# Minimum direct gap, lattice parameter a and density for crystals of space group R3 that contain selenium, as calculated

Calculations with PBEsol in Quantum ESPRESSO give the minimum direct gap, lattice parameter a and density for the 6 crystals of space group R3 that contain selenium in the table below. The mean atomic mass is not a result of the calculations. It follows directly from the formula of each crystal.

```
crystal     minimum direct gap (eV)  mean atomic mass (u)  a (Å)  density (g/cm³)
Li2ZrSeO6                       2.6                    28  5.051             4.71
ScAl2InSe6                      1.3                    69  6.608             5.11
ScAlGa2Se6                      0.8                    69  6.534             5.25
Al3GaSe6                        0.8                    62  6.415             5.04
ZnCd5Se6                        0.6                    92  7.360             5.61
Mg2SiGeSe6                      0.5                    62  6.461             4.77
```

If we compare two crystals, the one with the larger lattice parameter a will in most cases also have the higher mean atomic mass.